What you see in the table are the mean nearest-neighbour distance, density of states near the Fermi level and density of 11 crystals of three elements, calculated with PBE using VASP 6.6.1.

```
crystal    structure  mean nearest-neighbour distance (Å)  DOS within 0.2 eV of the Fermi level (states/eV per atom)  density (g/cm³)
Nb2SiC          R-3m                               2.3309                                                      0.689             6.58
Al3Cu3Rh2      P-6m2                               2.4581                                                      0.436             6.78
In4CuAg         I422                               2.8882                                                      0.417             7.96
Si3Ge5Pb2        R3m                               2.5138                                                      0.142             5.48
HfNiPb5       P4/mmm                               3.0138                                                      0.649            11.51
Cr3FeSi4          R3                               2.3056                                                      0.713             5.66
Ga3As2N         P3m1                               2.2319                                                      0.104             5.26
AlNi3Bi        P-6m2                               2.4292                                                      0.629             8.77
NiCuHg2       P4/mmm                               2.7585                                                      0.527            13.32
FeNiO3           R32                               1.9180                                                      0.698             5.83
GaNi2As       Pmn2_1                               2.3682                                                      0.392             7.86
```

Sorting by density of states near the Fermi level tells you little about the mean nearest-neighbour distance. The two don't follow each other in any obvious way in this set. Of all the crystals here, Cr3FeSi4 has the highest density of states near the Fermi level, at 0.713 states/eV per atom, and Ga3As2N has the lowest, at 0.104 states/eV per atom.